# Films with (11-20) faces: calculated minimum direct gap, ionisation energy and electron affinity

The values below are minimum direct gap, ionisation energy and electron affinity of 9 films with (11-20) faces, computed with HSEsol as implemented in VASP 6.6.1. These calculations start from structures relaxed with another method, LDA.

| crystal | crystal structure | film | minimum direct gap (eV) | ionisation energy (eV) | electron affinity (eV) |
|---|---|---|---|---|---|
| Al2InSb3(11-20) | P3m1 | 6.6 Å | 0.826 | 5.274 | 4.76 |
| BP(11-20) | wurtzite | 4.7 Å | 1.471 | 6.200 | 5.36 |
| TlBiTeSe(11-20) | R3m | 4.3 Å | 1.760 | 5.164 | 3.41 |
| CdHgSeS(11-20) | R3m | 8.4 Å | 1.892 | 6.176 | 4.28 |
| MgSnSeS(11-20) | R3m | 7.8 Å | 1.957 | 5.103 | 3.20 |
| AlIn2Sb3(11-20) | P3m1 | 4.5 Å | 1.964 | 5.354 | 3.57 |
| Cd2TeSe(11-20) | P3m1 | 4.4 Å | 3.042 | 6.246 | 3.20 |
| Na2YTlF8(11-20) | – | 8 Å, Tl at the surface | 5.671 | 9.206 | 3.79 |
| NaYF4(11-20) | R-3m | 7.7 Å | 7.997 | 9.058 | 1.06 |

The minimum direct gap ranges from 0.826 eV for Al2InSb3(11-20) to 7.997 eV for NaYF4(11-20). Most crystals with a larger electron affinity show a smaller minimum direct gap, although the pattern is not strict. Na2YTlF8(11-20) has a larger electron affinity than MgSnSeS(11-20) (3.79 eV against 3.20 eV), yet its minimum direct gap is larger: 5.671 eV against 1.957 eV.